Each of the 11 crystals that contain selenium in the table was calculated with PBE+D3(BJ) in GPAW 26.7.0, and the table gives the resulting volume per atom and effective hole mass.

| crystal | volume per atom (Å³) | hole mass (mₑ) |
|---|---|---|
| Ga5InSe6 (Cm) | 25.33 | 0.2 |
| Hf2SeS3 (Cm) | 22.28 | 0.4 |
| WTeSe (P-3m1) | 21.86 | 0.9 |
| GaIn3Se3S (P3m1) | 27.25 | 0.2 |
| Zr2HfSeS5 (P3m1) | 22.09 | 0.3 |
| W2SeS3 (Cm) | 17.99 | 0.7 |
| WMoSe4 (C2/m) | 19.75 | 0.9 |
| GaInTeSe (Cm) | 29.44 | 0.1 |
| W2Mo2Te3Se4S (Pm) | 21.03 | 1.2 |
| Al6Ga2Te3Se5 (Pm) | 26.74 | 0.3 |
| BeCd2SeS2 (P3m1) | 22.08 | 0.4 |

The largest effective hole mass in the table belongs to W2Mo2Te3Se4S (1.2 mₑ), the smallest to GaInTeSe (0.1 mₑ). In most pairs of crystals, the one with the larger volume per atom has the smaller effective hole mass. The tendency does not hold for W2Mo2Te3Se4S and W2SeS3. Although the volume per atom of W2Mo2Te3Se4S is larger (21.03 Å³ compared with 17.99 Å³), its effective hole mass of 1.2 mₑ is larger than the 0.7 mₑ of W2SeS3. The mean effective hole mass is 0.9 mₑ for the 4 crystals that contain tungsten and 0.3 mₑ for all other entries.